## Overview of density, basal-plane lattice thermal conductivity at 300 K, minimum direct gap and lattice parameter a in crystals of space group P-3m1

Below are the density, basal-plane lattice thermal conductivity at 300 K, minimum direct gap and lattice parameter a of 7 crystals of space group P-3m1. Every value was computed with r2SCAN using the unnamed code.

| crystal | density (g/cm³) | basal-plane lattice thermal conductivity at 300 K (W/(m K)) | minimum direct gap (eV) | a (Å) |
|---|---|---|---|---|
| Ba3HfSn2O9 | 7.55 | 7.75 | 3.6 | 5.8623 |
| Ba3TiSn2O9 | 6.83 | 6.82 | 3.5 | 5.7769 |
| La2O3 | 6.58 | 4.16 | 4.3 | 3.9353 |
| MgPb2SeS2 | 6.58 | 0.86 | 1.2 | 4.0681 |
| SiGe3 | 4.63 | 52.33 | 0.6 | 3.9594 |
| Ba3SeS2 | 4.48 | 4.16 | 2.6 | 4.5940 |
| Sr3SeS2 | 3.92 | 6.99 | 3.2 | 4.3260 |

Across these crystals, the basal-plane lattice thermal conductivity at 300 K and the lattice parameter a do not appear to be related in any obvious way. In this set, MgPb2SeS2 has the lowest basal-plane lattice thermal conductivity at 300 K, at 0.86 W/(m K), and SiGe3 the highest basal-plane lattice thermal conductivity at 300 K, at 52.33 W/(m K).